## Crystals of space group I-4m2: computed formation energy and net spin moment per atom

The table below lists the formation energy and net spin moment per atom of 15 crystals of space group I-4m2, calculated with PBEsol in VASP. The mean atomic mass in the table is not a result of the calculations but follows directly from the formula.

```
crystal,formation energy (eV/atom),mean atomic mass (u),net moment per atom (μB)
MnCuSb,0.1468,80.1,0.00
Mg2MnS3,-1.1148,33.3,0.00
MnAuSb,0.0941,124.6,0.00
MnPdSb,-0.1647,94.4,0.00
MnTeO,-0.8487,66.2,0.00
Li2CoNiO4,-1.4104,24.4,0.13
LaCoPtSi2,-0.9306,89.8,0.20
Cu2AgRu,0.4606,84.0,0.20
LaCoNiGe2,-0.6693,80.4,0.25
TaGaCu4O8,-1.2775,45.2,0.27
KMnIrAs2,-0.3765,87.2,0.38
LaEuVPO8,-2.9620,41.7,0.50
LaGdP2O8,-3.1063,40.5,0.58
CaMnFeBi2,0.0454,113.8,0.99
KMnCuS2,-0.7155,44.3,1.00
```

The lowest formation energy is obtained for LaGdP2O8 (−3.1063 eV/atom) and the highest formation energy for Cu2AgRu (0.4606 eV/atom). A higher formation energy mostly goes together with a higher mean atomic mass in this table. A counterexample is given by MnCuSb and LaCoPtSi2. Although MnCuSb has the higher formation energy (0.1468 eV/atom against −0.9306 eV/atom), a lower mean atomic mass is obtained for it (80.1 u against 89.8 u). The same is seen when Cu2AgRu is compared with MnPdSb. Although the formation energy of Cu2AgRu is higher (0.4606 eV/atom vs. −0.1647 eV/atom), the mean atomic mass of Cu2AgRu is lower, at 84.0 u compared with 94.4 u for MnPdSb.